Below are 9 crystals that contain silicon. Their mean nearest-neighbour distance and electronic permittivity come from calculations with PBE in VASP 6.6.1. Not all of these crystals may be possible to make. Calculations like these cannot tell. Some exist only on paper.

| crystal | structure | mean nearest-neighbour distance (Å) | electronic relative permittivity |
|---|---|---|---|
| Cd2SiO4 | I4/mmm | 1.9561 | 5.1 |
| Si3GeC4 | P-43m | 1.9118 | 7.3 |
| Hf2SiGeO8 | Immm | 1.8857 | 4.5 |
| SnSiO4 | Pmn2_1 | 1.8750 | 4.1 |
| ZrSiO4 | I4_1/amd | 1.7251 | 4.2 |
| Ti2SiO6 | C2 | 1.7167 | 3.2 |
| HfTiSi2O8 | I-4m2 | 1.7096 | 4.9 |
| Si3GeN4O2 | P1 | 1.6916 | 3.5 |
| SiO2 | Cc | 1.6213 | 2.2 |

- The electronic permittivity is highest for Si3GeC4, at 7.3. It is lowest for SiO2, at 2.2.
- In most cases, a higher electronic permittivity goes with a larger mean nearest-neighbour distance. There may be exceptions.
- HfTiSi2O8 does not fit the trend when compared with SnSiO4. It has the higher electronic permittivity of the two (4.9 and 4.1). However, its mean nearest-neighbour distance is smaller (1.7096 Å and 1.8750 Å).